Calculated densities of states near the Fermi level for crystals of space group R-3m

Values of densities of states near the Fermi level for 9 crystals of space group R-3m are given below. They were computed with FLEUR using PBE. Structure relaxation was carried out with PBEsol prior to the calculations reported here. The mean atomic mass is not a calculated result. It follows from the chemical formula.

```
crystal,DOS within 0.2 eV of the Fermi level (states/eV per atom),mean atomic mass (u)
InAg,0.367,111.3
TlAuO2,0.316,108.3
Co2RhIr,1.419,103.2
Hf4TiN5,0.327,83.2
Al4NiPtRu2,0.376,70.5
Cr2SeO,0.643,49.7
CePrH4,2.609,47.5
Li3Ga2,0.188,32.1
Ti2CO,0.416,30.9
```

The values of mean atomic mass give no clear indication of density of states near the Fermi level here. Among the crystals listed, density of states near the Fermi level is highest for CePrH4 and lowest for Li3Ga2, with 2.609 states/eV per atom and 0.188 states/eV per atom respectively.